The table lists the change in volume per atom, distance to the site's neighbours and maximum gap near the Fermi level of 19 point defects in crystals that contain magnesium, calculated at the PBE level with the unnamed code.

```
crystal     crystal structure                      defect  change in volume (%)  mean distance to neighbours (Å)  max. gap near the Fermi level (eV)
Mg2SnO4                  Imma  Al-doped, cell of 28 atoms                −3.028                           1.9688                                 2.7
Mg3SbAs                  Pmm2  Li-doped, cell of 30 atoms                −1.177                           3.0148                                 0.3
MgZn5S6                    Cm  Cu-doped, cell of 36 atoms                −0.569                           2.3181                                 1.9
Mg3Zn2O5                 R-3m  Cu-doped, cell of 40 atoms                 0.088                           2.1669                                 1.1
Mg2SiO4                spinel  Cu-doped, cell of 56 atoms                 0.172                           2.1196                                 3.1
MgCd4Te4S                  Cm  Bi-doped, cell of 50 atoms                 0.301                           2.8663                                 0.5
MgO                  wurtzite                     2.78% N                 0.321                           2.0640                                 2.0
MgZn3Cd2O6                 Cm  Sn-doped, cell of 36 atoms                 0.442                           2.1145                                 0.3
MgZn2O3                  P3m1                    8.33% Ga                 0.748                           1.9114                                 0.8
MgAl2O4                  Imma  Si-doped, cell of 28 atoms                 0.962                           1.8617                                 3.9
MgS                 rock salt  As-doped, cell of 32 atoms                 1.338                           2.6732                                 2.1
MgRh2O4                spinel  Au-doped, cell of 56 atoms                 1.339                           2.2255                                 0.5
MgGa2O4                  Imma  In-doped, cell of 56 atoms                 1.457                           2.0651                                 2.4
MgMnTe2                 P-4m2  Ca-doped, cell of 32 atoms                 1.598                           3.0288                                 1.7
MgZnSe2                   R3m  Ga-doped, cell of 28 atoms                 1.690                           2.6189                                 1.2
MgZn4O5                   R3m  In-doped, cell of 30 atoms                 2.789                           2.1235                                 0.6
MgZn5O6                  P3m1   S-doped, cell of 36 atoms                 2.887                           2.2724                                 0.9
MgZn3O4                    Cm  La-doped, cell of 32 atoms                 5.189                           2.2577                                 1.0
Mg2ZnO3                 P-3m1  Cl-doped, cell of 24 atoms                 8.320                           2.4143                                 2.2
```

The change in volume per atom and the distance to the site's neighbours do not appear to be correlated in any systematic way for these crystals. Among the crystals considered, Cl-doped Mg2ZnO3 has the largest change in volume per atom (8.320 %), while Al-doped Mg2SnO4 has the smallest (−3.028 %).